The following table gives gap between filled and empty levels and defect formation energy for 10 point defects in crystals that contain magnesium, as calculated by Quantum ESPRESSO 7.5 at the PBEsol level.

| crystal | crystal structure | defect | gap between filled and empty levels (eV) | defect formation energy (eV) |
|---|---|---|---|---|
| MgZnO2 | P3m1 | Zn-on-Mg antisite, cell of 36 atoms | 1.639 | 2.4 |
| Mg2Zn3S5 | R3m | Zn-on-Mg antisite (site 2 of 2), cell of 30 atoms | 2.226 | 1.2 |
| MgZn2CdO4 | Pm | Li interstitial, cell of 33 atoms | 0.000 | -0.5 |
| LiMgN | Pnma | H interstitial, cell of 25 atoms | 0.000 | 1.7 |
| Mg5ZnCdSe7 | Imm2 | Mg vacancy (site 3 of 5), cell of 27 atoms | 0.000 | 4.1 |
| CaMgSi | Pnma | Mg-on-Si antisite, cell of 24 atoms | 0.000 | 2.2 |
| Mg3ZnS4 | Cmmm | Mg vacancy (site 2 of 2), cell of 31 atoms | 0.000 | 5.2 |
| Mg3FeF8 | Cmmm | F vacancy (site 3 of 3), cell of 23 atoms | 0.021 | 5.9 |
| Mg3Sb2 | P-3m1 | Li interstitial, cell of 46 atoms | 0.000 | -0.2 |
| MgS | rock salt | S vacancy, cell of 31 atoms | 1.290 | 1.3 |

Defect formation energy: maximum 5.9 eV for the F vacancy in Mg3FeF8, minimum -0.5 eV for the Li interstitial in MgZn2CdO4. Across the listed crystals, defect formation energy and gap between filled and empty levels vary without a clear connection.